Results: electron affinity, mean nearest-neighbour distance and band gap of films that contain sulfur

The table below lists the electron affinity, mean nearest-neighbour distance and band gap of 10 films that contain sulfur, all calculated with HSE06 in VASP.

```
crystal,crystal structure,film,electron affinity (eV),mean nearest-neighbour distance (Å),band gap (eV)
ZnHgS2(11-20),R3m,7.9 Å,4.11,2.35,2.366
K2S3(100),Cmc2_1,3.6 Å,2.62,2.45,2.721
MgZn3Cd2S6(10-10),P31m,17.6 Å,3.57,2.37,3.212
SnS2(110),I-42d,6.1 Å,5.03,2.42,2.144
Cu2SiSeS2(010),Imm2,22.0 Å,3.87,2.20,1.404
Ga4CdSb4S(11-20),R3m,6.4 Å,4.26,2.56,0.894
AgPbAsS3(001),P2_1/c,10.8 Å,3.50,2.39,2.442
CdZnS2(110),I-42d,7.9 Å,3.63,2.34,3.054
RhSbS(001),P2_13,12.0 Å,4.45,2.40,0.815
MgS(11-20),wurtzite,10.1 Å,2.63,2.40,4.513
```

Broadly speaking, crystals whose band gap is larger mostly have a smaller electron affinity. One exception is MgZn3Cd2S6(10-10) against K2S3(100): MgZn3Cd2S6(10-10) has the larger band gap (3.212 eV against 2.721 eV), yet its electron affinity is larger, at 3.57 eV compared with 2.62 eV. Likewise, SnS2(110) and Ga4CdSb4S(11-20) do not follow the trend. The band gap of SnS2(110) is larger, at 2.144 eV against 0.894 eV for Ga4CdSb4S(11-20), yet the electron affinity of SnS2(110), 5.03 eV, is larger than that of Ga4CdSb4S(11-20), 4.26 eV. The electron affinity ranges from 2.62 eV for K2S3(100) up to 5.03 eV for SnS2(110).